Calculated density of states near the Fermi level and lattice parameter a for crystals of space group I4/mmm that contain nitrogen

The data set contains 9 crystals of space group I4/mmm that contain nitrogen. For each, the density of states near the Fermi level and lattice parameter a were calculated with r2SCAN, using GPAW 26.7.0.

```
crystal    DOS within 0.2 eV of the Fermi level (states/eV per atom)   a (Å)
Hf4CN3                                                         0.244  4.5542
Ta2Nb2CN3                                                      0.454  4.4170
Nb4N3                                                          0.361  4.3904
Ba2CaN2                                                        0.784  4.1234
KN2                                                            0.621  4.0653
Sr2CaN2                                                        0.568  3.8230
Zr2TaN3                                                        0.350  3.1954
ZrTi2CN2                                                       0.379  3.1465
TaNb2N3                                                        0.417  3.1104
```

The values of the lattice parameter a and of the density of states near the Fermi level appear unrelated across these crystals. Within the table, the density of states near the Fermi level is highest for Ba2CaN2, at 0.784 states/eV per atom, and lowest for Hf4CN3, at 0.244 states/eV per atom.